### Table of band gap and formation energy, crystals of space group R3

This table holds calculated band gap and formation energy for 16 crystals of space group R3. The calculations used LDA as implemented in SIESTA.

```
crystal    band gap (eV)  formation energy (eV/atom)
YAl3O6             5.221                       -3.56
MgHf2ZnO6          4.669                       -3.41
Al3GaO6            5.040                       -3.31
KLiTa2O6           2.822                       -3.10
ZrHfCd2O6          2.638                       -2.98
AlIn3O6            1.762                       -2.27
MgCdGe2O6          2.447                       -2.12
TaVH2S6            0.000                       -0.68
Ru4Si3Ge           0.184                       -0.56
VCr3Si4            0.000                       -0.38
TaBiH2S6           0.000                       -0.36
GaIn6As7           0.000                       -0.24
GaIn6P7            0.802                       -0.23
Hg6TeSe5           0.000                       -0.20
GaIn6Sb7           0.000                       -0.10
InBAs2             0.000                        0.36
```

YAl3O6 sits at the bottom in formation energy with -3.56 eV/atom. InBAs2 sits at the top with 0.36 eV/atom. Where the band gap is larger, the formation energy is usually lower.

Compare GaIn6P7 and TaVH2S6: band gap 0.802 eV against 0.000 eV, formation energy -0.23 eV/atom against -0.68 eV/atom. Despite the larger band gap, GaIn6P7 has the higher formation energy. Along GaIn6P7 -0.23 eV/atom, GaIn6As7 -0.24 eV/atom, GaIn6Sb7 -0.10 eV/atom, one element moves down its group, and the formation energy goes up at some steps and down at others. The 7 crystals that contain oxygen have a mean formation energy of -2.96 eV/atom, the others one of -0.27 eV/atom.